Table of work function and surface energy for films with (010) faces

The 17 films with (010) faces in this table are compared by work function and surface energy. The calculations used LDA and were run in CP2K 2026.2.

```
crystal         crystal structure    film  work function (eV)  surface energy (J/m²)
Ti4CN3(010)                  C2/m   7.5 Å               3.578                    3.6
VCrAs2(010)                Pmc2_1  12.3 Å               3.649                    2.6
TiSi2(010)                   Fddd   4.1 Å               4.625                    2.3
TiMoSi2(010)               P2_1/m   5.9 Å               4.683                    2.3
Ni2SiGe(010)               P2_1/m   6.7 Å               4.755                    2.1
NiGe(010)                    Pnma   3.4 Å               4.755                    1.6
CoSbS(010)                 Pmn2_1   9.7 Å               4.449                    1.6
Al3Ni(010)                   C2/m   4.2 Å               4.492                    1.5
TiSi(010)                    Cmmm  16.4 Å               3.836                    1.5
Al4Cu(010)                   Immm   7.7 Å               4.548                    1.2
NiSb2(010)                   Pnnm   6.4 Å               4.566                    1.2
ZrTe(010)                    Pnma   3.7 Å               4.179                    1.0
Si2Ge2SnC(010)               Imm2   3.8 Å               4.649                    0.9
AlIn2SbP2(010)               Imm2   6.4 Å               4.784                    0.8
La3Pb7(010)                  Cmmm  13.0 Å               3.547                    0.8
SnPb4Se5(010)                R-3m   6.4 Å               4.338                    0.6
Sn3Te2Se(010)                C2/m   6.6 Å               4.430                    0.6
```

AlIn2SbP2(010) has the largest work function in the table (4.784 eV). The smallest work function is found for La3Pb7(010) (3.547 eV). Here the work function and the surface energy do not vary together in any recognizable way. The 3 crystals that contain germanium have a mean work function of 4.720 eV. For the others the mean is 4.265 eV. Similar work functions do not imply similar surface energies. Ni2SiGe(010) has a work function of 4.755 eV and AlIn2SbP2(010) one of 4.784 eV, yet their surface energies are 2.1 J/m² and 0.8 J/m².